### Table of maximum atomic spin moment and gap between filled and empty levels for point defects in crystals that contain gallium

The values in the table are computed ones: the maximum atomic spin moment and gap between filled and empty levels of 8 point defects in crystals that contain gallium, from PBE0@PBE runs in GPAW 26.7.0. The crystal structures were relaxed beforehand with PBEsol, a different method from the one used for these values.

```
crystal   crystal structure                                                                             defect  max. spin moment of an atom (μB)  gap between filled and empty levels (eV)
Ga2CdSe4                I-4                                         Ga vacancy (site 1 of 2), cell of 34 atoms                             0.200                                      1.79
YAl2GaN4              P-42m                                                        Y vacancy, cell of 31 atoms                             0.234                                      1.84
AlGa2N3                  Cm                                                  Al interstitial, cell of 37 atoms                             0.156                                      1.43
GaAlN2                   Cm                                         Ga vacancy (site 1 of 3), cell of 35 atoms                             0.228                                      1.21
AlGaO3                  R-3                                                  Al interstitial, cell of 41 atoms                             0.185                                      1.42
GaAl3N4               P-42m  Al vacancy (site 1 of 2), −3% biaxial strain in the (001) plane, cell of 31 atoms                             0.224                                      1.58
GaN                wurtzite                                                       Ga vacancy, cell of 35 atoms                             0.233                                      1.00
AlGaCl6                   –                                                  Pb-doped, sheet, cell of 32 atoms                             0.198                                      1.47
```

For this set of crystals there is no obvious connection between the maximum atomic spin moment and the gap between filled and empty levels.